## Calculated gap between filled and empty levels and maximum atomic spin moment of point defects in crystals that contain sulfur

The table below lists the gap between filled and empty levels and maximum atomic spin moment of 10 point defects in crystals that contain sulfur, all calculated with PBE0 in VASP. All structures were taken from an earlier relaxation with PBE.

| crystal | crystal structure | defect | gap between filled and empty levels (eV) | max. spin moment of an atom (μB) |
|---|---|---|---|---|
| BaS | rock salt | Li interstitial, cell of 33 atoms | 0.105 | 0.01 |
| Mg2SeS | F-43m | P-doped, cell of 32 atoms | 0.000 | 0.32 |
| CdS | wurtzite | Au-doped, −0.8% biaxial strain in the (0001) plane, cell of 36 atoms | 1.262 | 0.28 |
| ZnS | P6_3mc | Sb-doped, cell of 32 atoms | 0.000 | 0.29 |
| MnZnS2 | Cm | Mg-doped, cell of 32 atoms | 3.836 | 4.40 |
| ZrSn3S8 | R-3m | Cl-doped, cell of 48 atoms | 0.576 | 0.05 |
| KLuS2 | R-3m | 14.3% Sr | 0.317 | 0.06 |
| ZnCd2SeS2 | P3m1 | 12.5% As | 0.000 | 0.30 |
| K2S | antifluorite | As-doped, cell of 24 atoms | 1.955 | 0.34 |
| AlInS3 | R-3 | In vacancy, cell of 29 atoms | 0.000 | 0.41 |

In this table, the gap between filled and empty levels shows no clear dependence on the maximum atomic spin moment.